In the table below, 20 crystals of space group Ccce are listed together with their lattice parameter c, mean nearest-neighbour distance and lattice parameter b, which were calculated with MACE-MPA-0 using MACE 0.3.16.

| crystal | c (Å) | mean nearest-neighbour distance (Å) | b (Å) |
|---|---|---|---|
| AuPb4 | 6.889 | 2.9925 | 12.4613 |
| PtPb4 | 6.750 | 2.9253 | 12.4327 |
| AuSb4 | 6.610 | 2.8870 | 12.5765 |
| AuSn4 | 6.525 | 2.9055 | 12.0793 |
| In4Au | 6.521 | 2.8871 | 12.0518 |
| In4Ag | 6.501 | 2.8861 | 12.1757 |
| CuSb4 | 6.472 | 2.7729 | 12.3162 |
| PtSn4 | 6.430 | 2.8285 | 11.7342 |
| PdSn4 | 6.423 | 2.8201 | 11.7446 |
| IrSn4 | 6.378 | 2.7741 | 11.5139 |
| In4Pd | 6.373 | 2.8050 | 12.0783 |
| CuSn4 | 6.345 | 2.7899 | 12.0256 |
| NiSn4 | 6.260 | 2.7259 | 11.7912 |
| In4Ni | 6.229 | 2.7079 | 11.9264 |
| Al4Cu | 5.700 | 2.4701 | 10.6612 |
| Al4Pt | 5.648 | 2.5403 | 11.4994 |
| Ag4Pd | 5.535 | 2.7295 | 12.7228 |
| Ag4Au | 5.493 | 2.7687 | 13.1746 |
| Ag4Bi | 5.001 | 2.8641 | 15.2694 |
| Ag4Sn | 4.996 | 2.8273 | 14.5982 |

- The smallest mean nearest-neighbour distance is obtained for Al4Cu, with 2.4701 Å, and the largest for AuPb4, with 2.9925 Å.
- For most entries, a larger lattice parameter c is accompanied by a larger mean nearest-neighbour distance.
- This does not hold for CuSb4 and Ag4Bi. The lattice parameter c of CuSb4 is larger (6.472 Å against 5.001 Å), but its mean nearest-neighbour distance is smaller (2.7729 Å against 2.8641 Å).
- Along NiSn4 2.7259 Å, PdSn4 2.8201 Å, PtSn4 2.8285 Å, where only one element moves down its group, each step is accompanied by a rise in the mean nearest-neighbour distance.